Formation energy, volume per atom and density in crystals that contain yttrium, calculated values

This entry gives formation energy, volume per atom and density for 9 crystals that contain yttrium. The values come from r2SCAN+SOC calculations in the unnamed code.

```
crystal  structure  formation energy (eV/atom)  volume per atom (Å³)  density (g/cm³)
YAl2N3      P2_1/m                       −1.40                  10.8             4.74
YSc2N3      P2_1/m                       −2.07                  12.5             4.90
YGa2N3      P2_1/m                       −0.74                  13.0             5.76
YTaC2         R-3m                       −0.69                  13.1             9.28
YInF6       P4/mmm                       −3.57                  19.2             3.44
Y3Zn2Pd     P4/mmm                       −0.58                  22.2             6.29
YScSb       P4/nmm                       −1.03                  25.6             5.52
Y3Sb2S       P-3m1                       −1.67                  26.8             5.59
YCuTe2       I-42d                       −0.84                  33.2             5.10
```

Formation energy ranges from −3.57 eV/atom for YInF6 to −0.58 eV/atom for Y3Zn2Pd. A higher formation energy mostly goes with a higher density in this table. YCuTe2 goes against this: its formation energy is higher than that of Y3Sb2S (−0.84 eV/atom against −1.67 eV/atom), yet its density is lower (5.10 g/cm³ against 5.59 g/cm³).